### Calculated mean nearest-neighbour distance, formation energy, maximum zone-centre phonon frequency without LO shift and density for crystals that contain aluminium

Below are mean nearest-neighbour distance, formation energy, maximum zone-centre phonon frequency without LO shift and density for 18 crystals that contain aluminium. All numbers come from MACE-MPA-0 calculations run in MACE.

| crystal | structure | mean nearest-neighbour distance (Å) | formation energy (eV/atom) | max. phonon at Γ, no LO shift (cm⁻¹) | density (g/cm³) |
|---|---|---|---|---|---|
| Hf4Al3C6 | P6_3/mmc | 2.16 | -0.7051 | 774 | 9.17 |
| Al2GaInSbAs3 | Amm2 | 2.52 | -0.3166 | 334 | 4.61 |
| ScAl5N6 | P3m1 | 1.92 | -1.4266 | 797 | 3.22 |
| HfTa8AlC6 | P-6m2 | 2.29 | -0.5796 | 637 | 13.69 |
| Lu2Al3N5 | Immm | 2.11 | -1.3167 | 751 | 7.90 |
| Nb3AlN4 | Pm-3m | 2.20 | -0.7900 | 498 | 7.02 |
| TaAl2Ir | I-4m2 | 2.76 | -0.4491 | 326 | 11.55 |
| NbAl12 | Im-3 | 2.76 | -0.1143 | 308 | 3.15 |
| Al2Ga3AsP4 | Cm | 2.39 | -0.4933 | 419 | 3.59 |
| LuAl3O6 | R3 | 1.91 | -3.2627 | 713 | 5.99 |
| Al4CoNi | P4/nmm | 2.45 | -0.3734 | 303 | 4.15 |
| Al7Ni3WMo | P312 | 2.61 | -0.2149 | 321 | 6.36 |
| GaAlN2 | P3m1 | 1.92 | -0.9922 | 698 | 4.62 |
| NbAl8CuRh2 | Cmmm | 2.56 | -0.3315 | 395 | 4.52 |
| YTiAl2O6 | R32 | 1.94 | -3.1266 | 768 | 4.79 |
| AlGa4As5 | R3m | 2.48 | -0.3791 | 333 | 4.79 |
| ScAl2GaO6 | I-42m | 1.91 | -2.6833 | 1007 | 4.58 |
| AlIn4N5 | R3m | 2.09 | -0.1769 | 719 | 6.17 |

- Of all entries, HfTa8AlC6 has the highest density (13.69 g/cm³) and NbAl12 the lowest (3.15 g/cm³).
- No clear relation between density and formation energy shows up in this table.
- Compare NbAl8CuRh2 and ScAl2GaO6. Their densities almost match (4.52 g/cm³, 4.58 g/cm³), while their formation energies differ clearly (-0.3315 eV/atom, -2.6833 eV/atom).